## Crystals with the half-Heusler structure: lattice parameter a and formation energy

Below are lattice parameter a and formation energy for 10 crystals with the half-Heusler structure. All values come from PBEsol calculations run in VASP 6.6.1.

| crystal | a (Å) | formation energy (eV/atom) |
|---|---|---|
| LuPtSb | 6.45 | -1.1789 |
| MgAuSb | 6.45 | -0.4506 |
| ErCuSn | 6.40 | -0.5655 |
| NiSiAs | 5.63 | -0.1890 |
| TiNiSb | 5.87 | -0.5427 |
| NiSiGe | 5.54 | -0.3014 |
| ZnAlCo | 5.57 | -0.0084 |
| TaRuSb | 6.12 | -0.3628 |
| PtSiC | 5.43 | 0.8765 |
| InPtSn | 6.40 | -0.5151 |

The highest formation energy belongs to PtSiC with 0.8765 eV/atom, the lowest formation energy to LuPtSb with -1.1789 eV/atom. Most crystals with a higher formation energy have a smaller lattice parameter a, with some exceptions. The trend does not always hold. MgAuSb has a higher formation energy than ErCuSn (-0.4506 eV/atom against -0.5655 eV/atom), yet its lattice parameter a is larger: 6.45 Å compared with 6.40 Å. Splitting the table by whether the crystals contain silicon gives a mean formation energy of 0.1287 eV/atom for those 3 and -0.5177 eV/atom for the others.